Crystals of space group Pmmn and their calculated transverse speed of sound, maximum zone-centre phonon frequency without LO shift, formation energy and shear modulus

The following table presents calculated values of the transverse speed of sound, maximum zone-centre phonon frequency without LO shift, formation energy and shear modulus for 7 crystals of space group Pmmn. The calculations were performed in UPET with PET-MAD-S 1.6.

| crystal | transverse speed of sound (km/s) | max. phonon at Γ, no LO shift (cm⁻¹) | formation energy (eV/atom) | shear modulus (GPa) |
|---|---|---|---|---|
| CaCdF4 | 2.626 | 396.2 | -3.40 | 33 |
| ScTiN2 | 5.913 | 592.3 | -2.12 | 169 |
| ScInN2 | 4.234 | 593.8 | -1.07 | 117 |
| HfTiC2 | 4.395 | 674.9 | -1.06 | 176 |
| Au3Pb | 0.892 | 133.1 | -0.01 | 12 |
| Cu2AgSn | 1.730 | 186.9 | 0.07 | 28 |
| TiV | 2.816 | 249.5 | 0.14 | 43 |

As a general tendency, rather than a rule, the crystals with a higher shear modulus are also those with a higher transverse speed of sound. HfTiC2 departs from this tendency: its shear modulus is higher than that of ScTiN2 (176 GPa against 169 GPa), yet its transverse speed of sound is lower (4.395 km/s against 5.913 km/s). Among the 3 crystals that contain titanium, the transverse speed of sound averages 4.375 km/s, whereas the remaining crystals average 2.370 km/s.